# Volume per atom, density and Fermi velocity of crystals that contain tin: calculated values

The table lists the volume per atom, density and Fermi velocity of 17 crystals that contain tin, as calculated with r2SCAN+D3(BJ) in VASP.

| crystal | volume per atom (Å³) | density (g/cm³) | mean Fermi velocity (×10⁵ m/s) |
|---|---|---|---|
| Si2Sn (P6/mmm) | 19.65 | 4.93 | 10.932 |
| Si2Sn (I4/mmm) | 18.98 | 5.10 | 13.009 |
| SiSnN2 (P-6m2) | 14.13 | 5.14 | 4.202 |
| SnSbBr (P3m1) | 32.30 | 5.49 | 3.038 |
| SnTeS (R3m) | 26.66 | 5.78 | 6.056 |
| ZnSnN2 (P-6m2) | 14.57 | 6.04 | 2.898 |
| SnSe2 (R3m) | 24.96 | 6.14 | 4.451 |
| SnTe2 (R-3m) | 31.86 | 6.50 | 5.002 |
| SnBiBr (P3m1) | 33.88 | 6.66 | 3.530 |
| SnTe2 (CdI2 type) | 30.67 | 6.75 | 8.200 |
| SnAs (rock salt) | 23.26 | 6.91 | 15.494 |
| SnSb (rock salt) | 28.31 | 7.05 | 14.971 |
| CdSnAs2 (R-3m) | 22.36 | 7.07 | 7.433 |
| La3Sn (Cu3Au type) | 31.32 | 7.10 | 3.408 |
| SnC (rock salt) | 13.21 | 8.21 | 6.426 |
| ErAuSn (half-Heusler) | 24.41 | 10.95 | 0.385 |
| AuSn (NiAs type) | 22.45 | 11.68 | 12.095 |

Across these crystals, the volume per atom gives no clear indication of the Fermi velocity. The Fermi velocity ranges from 0.385 ×10⁵ m/s for ErAuSn to 15.494 ×10⁵ m/s for SnAs.